Using VASP 6.6.1 with r2SCAN, the density of states near the Fermi level and outward shift of the neighbours were calculated for each of 8 point defects in crystals that contain titanium, and the table records the results.

| crystal | crystal structure | defect | DOS within 0.4 eV of the Fermi level (states/eV per atom) | mean outward shift of neighbours (Å) |
|---|---|---|---|---|
| Ti3Sb | Pm-3n | Ti-on-Sb antisite, cell of 32 atoms | 1.38 | −0.082 |
| ZrTi2N3 | I4/mmm | Ti-on-Zr antisite, cell of 30 atoms | 0.41 | −0.056 |
| TiRh3 | Cu3Au type | Rh vacancy, cell of 31 atoms | 0.87 | −0.016 |
| TiAl3 | C2/m | Ti vacancy, cell of 23 atoms | 0.58 | 0.000 |
| TiAl4Cu | Cmmm | Al-on-Cu antisite, cell of 24 atoms | 0.47 | 0.040 |
| Ti3NbC2 | Imm2 | Nb vacancy, cell of 23 atoms | 0.59 | 0.042 |
| HfTiCN | I-4m2 | N vacancy (next to 4 Hf and 2 Ti), cell of 31 atoms | 0.29 | 0.052 |
| ZrTiN2 | Cmmm | Zr vacancy (site 1 of 2), cell of 31 atoms | 0.36 | 0.060 |

The outward shift of the neighbours was largest for the Zr vacancy in ZrTiN2 and smallest for the Ti-on-Sb antisite in Ti3Sb, with values of 0.060 Å and −0.082 Å. The table showed a tendency for the density of states near the Fermi level to be lower in crystals whose outward shift of the neighbours was larger. This did not hold for the Nb vacancy in Ti3NbC2 and the Ti-on-Zr antisite in ZrTi2N3. Although the outward shift of the neighbours was larger for the Nb vacancy in Ti3NbC2 (0.042 Å) than for the Ti-on-Zr antisite in ZrTi2N3 (−0.056 Å), the density of states near the Fermi level of the Nb vacancy in Ti3NbC2 (0.59 states/eV per atom) was higher than that of the Ti-on-Zr antisite in ZrTi2N3 (0.41 states/eV per atom).